Density and lattice parameter a of crystals of space group P-6 that contain phosphorus

Table below has 7 crystals of space group P-6 that contain phosphorus. Columns: density and lattice parameter a. All values calculated with SevenNet-0 in SevenNet.

<table>
<tr><th>crystal</th><th>density (g/cm³)</th><th>a (Å)</th></tr>
<tr><td>Ca3Ag3AsP2</td><td>5.2</td><td>7.129</td></tr>
<tr><td>Ca3Ag3SbAsP</td><td>5.5</td><td>7.296</td></tr>
<tr><td>Ti2Co12P7</td><td>7.1</td><td>8.899</td></tr>
<tr><td>Mn3Ni3AsP2</td><td>7.4</td><td>5.906</td></tr>
<tr><td>Hf2Co12P7</td><td>8.7</td><td>8.930</td></tr>
<tr><td>Ta2Co12P7</td><td>8.9</td><td>8.942</td></tr>
<tr><td>Hf2Ru2AsP</td><td>11.6</td><td>6.513</td></tr>
</table>

In this table, density does not track lattice parameter a in any visible way. Of these crystals, 3 contain cobalt. Their lattice parameters a average 8.924 Å, against 6.711 Å for the others.